All values in the table are calculated. They cover the mean nearest-neighbour distance and ionisation energy of 11 films with (110) faces and come from PBEsol runs in Quantum ESPRESSO 7.5.

| crystal | crystal structure | film | mean nearest-neighbour distance (Å) | ionisation energy (eV) |
|---|---|---|---|---|
| ZrTiO4(110) | Pmc2_1 | 3.6 Å | 1.869 | 7.4 |
| TiO2(110) | C2/m | 10.7 Å | 1.824 | 7.3 |
| SrF2(110) | fluorite | 12.2 Å | 2.437 | 6.5 |
| Zn2SO(110) | P4/mmm | 4.7 Å | 2.140 | 5.8 |
| CuCl(110) | zinc blende | 9.4 Å | 2.245 | 5.3 |
| InAlN2(110) | I-42d | 5.0 Å | 1.890 | 5.1 |
| Ba2YTaO6(110) | Fm-3m | 6.0 Å | 2.105 | 5.1 |
| Ba2MgSO6(110) | Fm-3m | 8.2 Å | 1.942 | 5.0 |
| InSb(110) | – | 9 Å, Sb at the surface | 2.809 | 4.6 |
| YInP2(110) | – | 8 Å, Y at the surface | 2.613 | 4.5 |
| CsKS(110) | half-Heusler | 8.2 Å | 3.238 | 3.3 |

Of these crystals, CsKS(110) has the largest mean nearest-neighbour distance, at 3.238 Å, whilst TiO2(110) has the smallest mean nearest-neighbour distance, at 1.824 Å. On the whole, the mean nearest-neighbour distance is smaller where the ionisation energy is higher. Compare SrF2(110) and Ba2MgSO6(110): 6.5 eV against 5.0 eV for the ionisation energy, but 2.437 Å against 1.942 Å for the mean nearest-neighbour distance, so the mean nearest-neighbour distance of SrF2(110) is larger despite its higher ionisation energy.